## Results: maximum gap near the Fermi level and maximum atomic spin moment of point defects in crystals that contain oxygen

The table below lists the maximum gap near the Fermi level and maximum atomic spin moment of 17 point defects in crystals that contain oxygen, all calculated with optB88-vdW in SIESTA. The geometries used here come from an earlier relaxation with r2SCAN.

| crystal | crystal structure | defect | max. gap near the Fermi level (eV) | max. spin moment of an atom (μB) |
|---|---|---|---|---|
| ZrMnO3 | R3c | Zr-on-Mn antisite, cell of 40 atoms | 1.12 | 4.402 |
| TiO2 | P4_2/mnm | Rh-doped, cell of 48 atoms | 1.10 | 0.503 |
| Ba2SnO4 | Pbam | Ga-doped, cell of 28 atoms | 2.40 | 0.341 |
| La2Si2O7 | P2_1/m | Cl-doped, cell of 44 atoms | 4.31 | 0.280 |
| SrZrO3 | Pnma | In-doped, cell of 40 atoms | 3.72 | 0.092 |
| TiVO3 | R3c | O vacancy, cell of 39 atoms | 0.29 | 2.187 |
| ScHfTaO6 | P4_2nm | Ta vacancy, cell of 35 atoms | 2.58 | 1.072 |
| Cd2SnO4 | Pbam | Sn vacancy, cell of 27 atoms | 0.42 | 0.738 |
| Ta2O5 | Cmmm | 25% Mo | 1.21 | 0.678 |
| YNbO4 | P2/c | Mo-doped, cell of 24 atoms | 2.31 | 0.719 |
| SrTiO3 | I4/mcm | K-doped, cell of 40 atoms | 1.56 | 0.357 |
| ZnO | wurtzite | Cu-doped, cell of 36 atoms | 0.44 | 0.548 |
| BaO2 | I4/mmm | Si-doped, cell of 24 atoms | 1.20 | 1.123 |
| Mg2ZnO3 | P2_1/m | Zn vacancy, cell of 23 atoms | 3.55 | 0.246 |
| BaNiO2 | Cmcm | 25% Al | 0.58 | 0.372 |
| Y2CN2O2 | P6_3/mmc | B-doped, cell of 42 atoms | 3.70 | 0.336 |
| VSeO4 | P2_1/c | O vacancy (next to 1 Se and 2 V), cell of 47 atoms | 0.33 | 0.994 |

A larger maximum gap near the Fermi level tends to go with a smaller maximum atomic spin moment, although not in every case. Comparing the Ta vacancy in ScHfTaO6 and BaNiO2 with 25% Al shows an exception. The maximum gap near the Fermi level is larger for the Ta vacancy in ScHfTaO6 (2.58 eV) than for BaNiO2 with 25% Al (0.58 eV). The maximum atomic spin moment, however, is larger for the Ta vacancy in ScHfTaO6 (1.072 μB) than for BaNiO2 with 25% Al (0.372 μB). Of all the entries, the Zr-on-Mn antisite in ZrMnO3 comes out with the largest maximum atomic spin moment (4.402 μB) and In-doped SrZrO3 with the smallest maximum atomic spin moment (0.092 μB). The maximum gap near the Fermi level of the Zr-on-Mn antisite in ZrMnO3 and of Rh-doped TiO2 is nearly identical, at 1.12 eV and 1.10 eV, yet the maximum atomic spin moment is 4.402 μB for the Zr-on-Mn antisite in ZrMnO3 and 0.503 μB for Rh-doped TiO2.